## Crystals that contain titanium: volume per atom and formation energy

The volume per atom and formation energy listed here for 12 crystals that contain titanium are calculated values. We obtained them with LDA in GPAW. Keep in mind that the mean atomic mass is fixed by the formula alone and is not a calculated result. Volumes calculated with LDA tend to be a little smaller than measured, which makes the densities slightly too high.

```
crystal             volume per atom (Å³)  mean atomic mass (u)  formation energy (eV/atom)
TiTaRh6 (Fm-3m)                     13.7                 105.8                     -0.6398
TiRh3 (Cu3Au type)                  13.5                  89.1                     -0.6499
TiRu (CsCl type)                    13.8                  74.5                     -0.7458
TiSe2 (CdI2 type)                   19.7                  68.6                     -1.1596
TiSn4SeS9 (P3m1)                    21.1                  59.3                     -0.6700
TiTaSi4 (P2_1/m)                    14.0                  56.9                     -0.5122
Ti2TaSiC2 (P-6m2)                   11.8                  54.8                     -0.8368
Ti2VMoSi8 (P4/mmm)                  13.2                  38.9                     -0.5058
TiNbO4 (P-42_1m)                    10.7                  34.1                     -3.1834
TiSiC2 (P-6m2)                      10.9                  25.0                      0.2652
TiSi2C3 (I-4m2)                     11.0                  23.3                     -0.0826
TiSiO4 (I-4m2)                       9.9                  23.3                     -3.1503
```

The highest formation energy here is that of TiSiC2, 0.2652 eV/atom, and the lowest is that of TiNbO4, -3.1834 eV/atom. In this table the formation energy and the mean atomic mass show no clear relation. Averaging the formation energy over the 3 crystals that contain carbon gives -0.2181 eV/atom. The same average over the other crystals gives -1.2463 eV/atom.